Crystals of space group C2/m: mean nearest-neighbour distance and shear modulus

The table lists the mean nearest-neighbour distance and shear modulus of 20 crystals of space group C2/m. All values were calculated with MACE-MPA-0 in MACE 0.3.16.

| crystal | mean nearest-neighbour distance (Å) | shear modulus (GPa) |
|---|---|---|
| Hf4CuAg | 2.90 | 60.4 |
| HgPd2Pt | 2.82 | 41.3 |
| VPt4Mo | 2.73 | 121.4 |
| TaNb4As5 | 2.59 | 46.6 |
| Ni2Au | 2.58 | 52.2 |
| CsNdNi4As4 | 2.53 | 20.2 |
| Pd2W3Si4 | 2.53 | 52.7 |
| Zr2HfMoS8 | 2.50 | 19.6 |
| TiMo2SnS8 | 2.45 | 23.6 |
| Mg2ZnCd3O6 | 2.22 | 57.4 |
| Ba2LaNbO6 | 2.21 | 43.3 |
| Ca2LaTaO6 | 2.12 | 50.5 |
| ThZr2O6 | 2.09 | 57.6 |
| VMnAlB2 | 2.03 | 138.1 |
| In4GeO8 | 2.03 | 40.7 |
| TiNb3O8 | 2.02 | 71.5 |
| Cd2GeSn2O8 | 2.02 | 36.0 |
| Cr2CoAuO4 | 2.00 | 43.5 |
| MgZn2CdSi2O8 | 1.82 | 64.7 |
| CaCd2C3N6 | 1.53 | 23.9 |

The shear modulus was highest for VMnAlB2 and lowest for Zr2HfMoS8, with values of 138.1 GPa and 19.6 GPa. In this set, the mean nearest-neighbour distance did not follow the shear modulus in any clear way. A close match in shear modulus (41.3 GPa for HgPd2Pt, 40.7 GPa for In4GeO8) did not carry over to the mean nearest-neighbour distance, which was 2.82 Å and 2.03 Å respectively.